**Computed volume per atom and density, elemental crystals**

The table below lists the volume per atom and density of 18 elemental crystals, which I calculated with PBE+D4 in GPAW 26.7.0.

```
crystal  structure  volume per atom (Å³)  density (g/cm³)
C         P6_3/mmc                   5.6              3.5
Ni             bcc                  10.2              9.6
Ni             fcc                  10.7              9.1
Cu             fcc                  11.5              9.2
V              bcc                  13.3              6.4
Au             fcc                  17.5             18.7
Cd             hcp                  21.1              8.8
Ge         diamond                  23.2              5.2
Sc             hcp                  23.8              3.1
Sc          I4/mmm                  24.0              3.1
Se          P3_121                  24.3              5.4
Sn             bcc                  26.0              7.6
Bi             bcc                  30.1             11.5
Y              hcp                  31.9              4.6
Sn         diamond                  35.1              5.6
La             hcp                  35.7              6.5
I           I4/mmm                  37.0              5.7
Sm             hcp                  37.1              6.7
```

The density is almost equal for V and La, 6.4 g/cm³ against 6.5 g/cm³, yet the volume per atom differs clearly, 13.3 Å³ against 35.7 Å³. There is no clear tendency linking density and volume per atom among these entries. Reminder for myself: density equals mean atomic mass divided by volume per atom, and with u and Å³ the conversion factor to g/cm³ is 1.6605.